We calculated the formation energy and net spin moment per atom of 9 crystals of space group C2/m with PBEsol, running the calculations in GPAW. The table gathers the results. The mean atomic mass was not calculated in the usual sense. You can get it from the formula alone.

| crystal | formation energy (eV/atom) | mean atomic mass (u) | net moment per atom (μB) |
|---|---|---|---|
| FeCo2Ni3 | -0.002 | 58 | 1.28 |
| Ni4Pd | 0.042 | 68 | 0.59 |
| Fe5Ni2 | 0.064 | 57 | 1.84 |
| MnZnSe2 | -0.327 | 70 | 0.00 |
| TiFe2 | -0.062 | 53 | 0.00 |
| La2AlFeO6 | -2.876 | 46 | 0.50 |
| ZrV3O8 | -2.588 | 31 | 0.25 |
| Ni3Pd | 0.037 | 71 | 0.59 |
| MnFe6 | 0.033 | 56 | 1.92 |

There is a tendency here, though not a strict law. A larger net spin moment per atom generally goes with a higher formation energy. Not every pair follows this rule. La2AlFeO6 has a larger net spin moment per atom than TiFe2 (0.50 μB against 0.00 μB), yet its formation energy is lower: -2.876 eV/atom against -0.062 eV/atom.